The table below lists the change in volume per atom, distance to the site's neighbours and substitution energy of 13 hafnium-doped crystals, all calculated with PBE in the unnamed code.

| crystal | crystal structure | defect | change in volume (%) | mean distance to neighbours (Å) | substitution energy (eV) |
|---|---|---|---|---|---|
| NaAu2 | cubic Laves | Hf-doped, cell of 24 atoms | -1.17 | 3.282 | 1.56 |
| Zr2Ni | I4/mcm | Hf-doped, cell of 24 atoms | -0.14 | 3.155 | 0.01 |
| Ti | hcp | Hf-doped, cell of 36 atoms | 0.85 | 2.955 | 0.16 |
| YScCo4B4 | P4/mmm | Hf-doped, cell of 40 atoms | -2.28 | 2.836 | 0.22 |
| Zr4Co7Ge6 | Im-3m | Hf-doped, cell of 34 atoms | -0.16 | 2.804 | 0.15 |
| TaNi3 | Pmmn | Hf-doped, cell of 32 atoms | 0.68 | 2.648 | -0.36 |
| V5SiB2 | I4/mcm | Hf-doped, cell of 32 atoms | 2.44 | 2.378 | 0.98 |
| Ta2Nb3N5 | P-6m2 | Hf-doped, cell of 40 atoms | 0.45 | 2.269 | -0.16 |
| TiTa3C4 | Pmmm | Hf-doped, cell of 32 atoms | 0.67 | 2.263 | -0.63 |
| TiTa2NbC4 | R3m | Hf-doped, cell of 32 atoms | 1.33 | 2.259 | 0.00 |
| Ti3WC4 | R-3m | Hf-doped, cell of 32 atoms | 1.51 | 2.232 | 0.22 |
| ScAlN2 | P-3m1 | Hf-doped, cell of 48 atoms | 0.19 | 2.191 | -0.01 |
| YScTa2O8 | P2 | Hf-doped, cell of 48 atoms | 0.24 | 2.129 | 1.74 |

Of all the crystals here, Hf-doped TiTa3C4 has the lowest substitution energy, -0.63 eV, and Hf-doped YScTa2O8 the highest, 1.74 eV. Distance to the site's neighbours and substitution energy show no clear connection in this set of crystals.

All defects here are neutral. Their energies are for atoms exchanged with the pure elements.